For 9 crystals of space group I4_1md I calculated the mean nearest-neighbour distance and maximum zone-centre phonon frequency without LO shift with SevenNet-0, using SevenNet, and collected the results below. Mean atomic mass comes from the formula alone, not from the calculations.

| crystal | mean nearest-neighbour distance (Å) | mean atomic mass (u) | max. phonon at Γ, no LO shift (cm⁻¹) |
|---|---|---|---|
| FeMoB2 | 2.011 | 43.4 | 598.6 |
| TiMoB2 | 2.096 | 41.4 | 698.1 |
| NbAs | 2.638 | 83.9 | 216.9 |
| TiVO4 | 1.944 | 27.1 | 708.9 |
| LaInPb | 3.052 | 153.6 | 142.2 |
| RuWO4 | 1.982 | 58.2 | 674.4 |
| VCrO4 | 1.884 | 27.8 | 720.0 |
| HfVO4 | 1.964 | 48.9 | 735.9 |
| PrAlSn | 2.868 | 95.5 | 314.9 |

On the whole, mean nearest-neighbour distance goes down as maximum zone-centre phonon frequency without LO shift goes up: where the maximum zone-centre phonon frequency without LO shift is higher, the mean nearest-neighbour distance tends to be smaller. TiMoB2 and FeMoB2 go against this. TiMoB2 has the higher maximum zone-centre phonon frequency without LO shift of the two (698.1 cm⁻¹ against 598.6 cm⁻¹), yet its mean nearest-neighbour distance is larger: 2.096 Å against 2.011 Å. Splitting the table: 4 crystals contain oxygen, and their mean maximum zone-centre phonon frequency without LO shift is 709.8 cm⁻¹, against 394.1 cm⁻¹ for the remaining ones.